# Calculated minimum direct gap and ionisation energy: films that contain silicon

Each row is one of 15 films that contain silicon, with its minimum direct gap and ionisation energy as calculated with PBE in VASP.

```
crystal           crystal structure                    film  minimum direct gap (eV)  ionisation energy (eV)
SnGeSiC(11-20)                 P3m1                   7.5 Å                      0.2                   4.541
LaSi(010)                      Pnma                   4.0 Å                      0.4                   2.622
HfTiSi2C4(11-20)               P3m1                   6.5 Å                      0.9                   3.877
ZnSiN2(11-20)                  P3m1                  10.7 Å                      0.9                   5.027
SiGe3(11-20)                    R3m        12.0 Å, H-capped                      0.9                   4.410
SiGe(100)                      Pmma        15.8 Å, H-capped                      1.0                   4.480
Si4SO7(010)                       –   9 Å, S at the surface                      1.0                   6.059
SiGe5(100)                     Imm2         8.1 Å, H-capped                      1.2                   4.538
SnSiO4(010)                    Cmmm                  16.3 Å                      1.4                   7.132
SiGeSn(010)                      Cm         6.3 Å, H-capped                      1.5                   4.766
Si3Sn(11-20)                   P3m1         6.1 Å, H-capped                      2.4                   5.127
SiGeO4(001)                  P2_1/c                   7.1 Å                      3.0                   7.162
Sc2Si2O7(110)                  C2/m                  15.4 Å                      4.0                   7.149
Y2Si2O7(110)                      –  11 Å, O at the surface                      4.2                   6.307
HfSiO4(110)                I4_1/amd                   9.4 Å                      4.4                   7.875
```

Of all the crystals here, HfSiO4(110) gives the largest minimum direct gap, 4.4 eV, and SnGeSiC(11-20) the smallest minimum direct gap, 0.2 eV. As a rough rule in this table, a larger minimum direct gap goes along with a higher ionisation energy, with some exceptions. Take HfTiSi2C4(11-20) and SnGeSiC(11-20), though. The minimum direct gap of HfTiSi2C4(11-20) is larger, 0.9 eV to 0.2 eV, but its ionisation energy, at 3.877 eV, is lower than the 4.541 eV of SnGeSiC(11-20). Look also at SiGe5(100) and ZnSiN2(11-20). With 1.2 eV against 0.9 eV, SiGe5(100) has the larger minimum direct gap, but its ionisation energy of 4.538 eV is lower than the 5.027 eV of ZnSiN2(11-20), so this pair breaks the tendency as well. Averaging the minimum direct gap over the 6 crystals that contain oxygen gives 3.0 eV. Over the others it gives 1.0 eV.